**Crystals that contain copper: Poisson's ratio, formation energy and longitudinal speed of sound**

Here you find calculated Poisson's ratio, formation energy and longitudinal speed of sound for 9 crystals that contain copper. The method is PET-OMat-S, and the program is UPET.

| crystal | structure | Poisson's ratio | formation energy (eV/atom) | longitudinal speed of sound (km/s) |
|---|---|---|---|---|
| MgCuAgSiSe4 | I-4 | 0.34 | -0.5138 | 4.2 |
| La2CdCu | P4/mmm | 0.32 | -0.2374 | 3.2 |
| Ga2Cu2Pt | R3m | 0.40 | -0.1184 | 3.8 |
| CuAgAs2S2 | Pmn2_1 | 0.36 | -0.1161 | 4.0 |
| Al2CuAg | Imm2 | 0.35 | -0.0698 | 4.8 |
| Cu7Pd | Fm-3m | 0.34 | -0.0465 | 4.7 |
| FeNiCu5Pt | Amm2 | 0.34 | -0.0062 | 4.7 |
| CoCu8 | I4/mmm | 0.34 | 0.0729 | 4.9 |
| CuRh | Cm | 0.34 | 0.0771 | 5.1 |

CuRh has the highest formation energy in the table, with 0.0771 eV/atom. MgCuAgSiSe4 has the lowest formation energy, with -0.5138 eV/atom. As a rule, a higher longitudinal speed of sound comes with a higher formation energy. There may be exceptions. Compare MgCuAgSiSe4 (longitudinal speed of sound 4.2 km/s, formation energy -0.5138 eV/atom) with Ga2Cu2Pt (longitudinal speed of sound 3.8 km/s, formation energy -0.1184 eV/atom). MgCuAgSiSe4 has the higher longitudinal speed of sound, yet the lower formation energy. Split the table into two groups. The 3 crystals that contain silver have a mean formation energy of -0.2332 eV/atom. The rest have a mean of -0.0431 eV/atom.